Below are the calculated elastic constant C11 and minimum optical phonon frequency of 16 crystals that contain cadmium. The calculations used SevenNet-l3i5+D3(BJ) as implemented in SevenNet.

| crystal | structure | C11 (GPa) | min. optical phonon at Γ (cm⁻¹) |
|---|---|---|---|
| MgZn3CdO5 | R3m | 179.3 | 38 |
| Cd2GeSnO6 | R3 | 309.9 | 69 |
| Cd2AsI | R3m | 52.8 | 25 |
| MgCdSn2O6 | R3 | 262.1 | 114 |
| CdGeCl6 | R3 | 36.4 | 48 |
| MgHf2CdO6 | R3 | 274.1 | 106 |
| Zn4CdTe5 | R3m | 75.4 | 23 |
| Zn3Cd2Te5 | R3m | 63.1 | 22 |
| MgCd3Te2Se2 | P3m1 | 57.7 | 23 |
| K2CdCl2F2 | P4/mmm | 58.7 | 56 |
| ZnCd3Te2Se2 | P3m1 | 61.6 | 24 |
| K2CdBr2F2 | P4/mmm | 52.6 | 47 |
| BeCd3Te2Se2 | P3m1 | 61.9 | 24 |
| Li2CdGeSe4 | I-42m | 51.8 | 43 |
| KCdCClO3 | P-6m2 | 89.1 | −177 |
| CdS | wurtzite | 75.4 | 34 |

The highest minimum optical phonon frequency in the table belongs to MgCdSn2O6 (114 cm⁻¹), the lowest to KCdCClO3 (−177 cm⁻¹). Sorting the crystals by minimum optical phonon frequency does not bring any clear order into their elastic constants C11. A negative entry in the phonon frequency table marks an imaginary mode. Where such a mode appears, the structure is not stable in this form.